Calculated values of defect formation energy and maximum shift of a host atom are given for 11 point defects in crystals that contain silicon. All calculations were carried out in SevenNet 0.13.0 at the SevenNet-l3i5+D3(BJ) level.

| crystal | crystal structure | defect | defect formation energy (eV) | max. shift of a host atom (Å) |
|---|---|---|---|---|
| LaTaSi2O8 | I-4m2 | Si vacancy (site 1 of 2), cell of 35 atoms | 10.2 | 0.54 |
| Si3N4 | P6_3/m | N vacancy (site 2 of 2), cell of 41 atoms | 5.2 | 0.10 |
| GeSiC2 | P3m1 | Si interstitial, cell of 37 atoms | 4.6 | 0.17 |
| Si5SnC6 | P31m | C vacancy (site 2 of 3), cell of 35 atoms | 3.4 | 0.04 |
| CoSi | P2_13 | C interstitial, cell of 33 atoms | 3.2 | 0.19 |
| Si3Sn3N8 | C2 | N vacancy (site 3 of 4), cell of 27 atoms | 2.8 | 0.43 |
| Si3SnC4 | P3m1 | Sn-on-Si antisite (site 1 of 3), cell of 32 atoms | 2.5 | 0.20 |
| CrSi2 | P6_422 | Cr vacancy, cell of 26 atoms | 2.3 | 0.05 |
| WSi2 | P6_222 | H interstitial, cell of 28 atoms | 1.4 | 0.13 |
| SiGeSnN4 | Cc | Li interstitial, cell of 29 atoms | 0.2 | 0.20 |
| HfSiC2 | R3m | F interstitial, cell of 29 atoms | −2.1 | 0.09 |

For the crystals listed here, the defect formation energy and the maximum shift of a host atom appear to be unrelated. The smallest maximum shift of a host atom was calculated for the C vacancy in Si5SnC6, 0.04 Å, whereas the Si vacancy in LaTaSi2O8 reaches the largest maximum shift of a host atom in the set, 0.54 Å.